We calculated the formation energy and band gap of 9 crystals that contain oxygen with PBEsol in GPAW. The results are collected in the table below. The column with the mean atomic mass was not calculated. It is obtained from the formula of each crystal. When comparing with measurements, expect band gaps from PBEsol to be smaller as a rule. Keep in mind that a calculated crystal is not necessarily one that can be made. Some of the crystals here exist only on paper.

| crystal | structure | mean atomic mass (u) | formation energy (eV/atom) | band gap (eV) |
|---|---|---|---|---|
| MnSbO3 | R3m | 45 | -1.40 | 0.000 |
| Si2SnPbO8 | Pm | 43 | -1.86 | 0.848 |
| HfZn2PbO6 | R3 | 61 | -1.87 | 1.546 |
| SiGe2SnO8 | Imm2 | 35 | -1.94 | 1.708 |
| AlIn3O6 | R32 | 47 | -1.95 | 1.744 |
| Ca4Se3O | Pm-3m | 52 | -2.03 | 1.893 |
| HfWO4 | P4/nmm | 71 | -2.47 | 0.000 |
| HfMnO3 | R3c | 56 | -2.55 | 1.525 |
| NaScTi2O6 | P4/mmm | 26 | -2.85 | 1.421 |

For these crystals, the formation energy and the band gap are not related in any obvious way.